# Values of mean nearest-neighbour distance and maximum atomic spin moment for films with (001) faces that contain ruthenium

The table lists 9 films with (001) faces that contain ruthenium together with their mean nearest-neighbour distance and maximum atomic spin moment. All values were calculated with PBEsol in VASP.

```
crystal         crystal structure                     film  mean nearest-neighbour distance (Å)  max. spin moment of an atom (μB)
AlCo2Ru2(001)                   –   7 Å, Co at the surface                               2.5065                             1.984
Al2CoRu2(001)                   –  14 Å, Co at the surface                               2.4998                             1.781
Co4Rh3Ru2(001)                  –  12 Å, Ru at the surface                               2.4962                             1.705
CoRu(001)                       –   8 Å, Ru at the surface                               2.4039                             1.674
Co3Ru2(001)                     –   9 Å, Ru at the surface                               2.4479                             1.633
Co2IrRu(001)                    –   9 Å, Ru at the surface                               2.4585                             1.228
CoRuSiGe(001)                P2_1                   14.1 Å                               2.3457                             0.829
Nb2Ru3O10(001)                  –   8 Å, Nb at the surface                               1.8756                             0.592
NiCu4Ru2(001)                   –   8 Å, Ru at the surface                               2.4929                             0.470
```

The maximum atomic spin moment is largest for AlCo2Ru2(001) (1.984 μB) and smallest for NiCu4Ru2(001) (0.470 μB). Compare the columns for mean nearest-neighbour distance and maximum atomic spin moment. Where the mean nearest-neighbour distance is larger, the maximum atomic spin moment is mostly larger too. The tendency does not hold everywhere. Take NiCu4Ru2(001) and CoRu(001). The mean nearest-neighbour distance of NiCu4Ru2(001) is 2.4929 Å and that of CoRu(001) is 2.4039 Å, so NiCu4Ru2(001) has the larger mean nearest-neighbour distance. Even so, the maximum atomic spin moment of NiCu4Ru2(001) is smaller than that of CoRu(001), 0.470 μB compared with 1.674 μB. Co4Rh3Ru2(001) has a mean nearest-neighbour distance of 2.4962 Å and NiCu4Ru2(001) one of 2.4929 Å, so the two are nearly equal in this respect. Their maximum atomic spin moment tells a different story: 1.705 μB for Co4Rh3Ru2(001), 0.470 μB for NiCu4Ru2(001).